## Calculated values of Fermi velocity and density of states near the Fermi level for crystals that contain tungsten

For 6 crystals that contain tungsten, we calculated the Fermi velocity and density of states near the Fermi level with WC, using SIESTA. The results are given below. Prior to these calculations, the structures were relaxed with PBE. Unlike the other columns, the mean atomic mass is derived from the formula rather than calculated.

| crystal | mean Fermi velocity (×10⁵ m/s) | mean atomic mass (u) | DOS within 0.2 eV of the Fermi level (states/eV per atom) |
|---|---|---|---|
| TaWN2 (Imm2) | 5.47 | 98 | 0.35 |
| WSiGe (I4mm) | 4.79 | 95 | 0.18 |
| NbWMo2 (Cmm2) | 6.90 | 117 | 0.48 |
| WN (WC type) | 7.09 | 99 | 0.51 |
| TaWC2 (P-6m2) | 6.46 | 97 | 0.39 |
| VWN2 (P-3m1) | 4.89 | 66 | 0.50 |

- The highest density of states near the Fermi level in the set belongs to WN, at 0.51 states/eV per atom, while WSiGe has the lowest density of states near the Fermi level, at 0.18 states/eV per atom.
- The density of states near the Fermi level mostly increases together with the Fermi velocity.
- TaWC2 departs from this trend. Its Fermi velocity is higher than that of VWN2 (6.46 ×10⁵ m/s against 4.89 ×10⁵ m/s), yet its density of states near the Fermi level is lower (0.39 states/eV per atom against 0.50 states/eV per atom).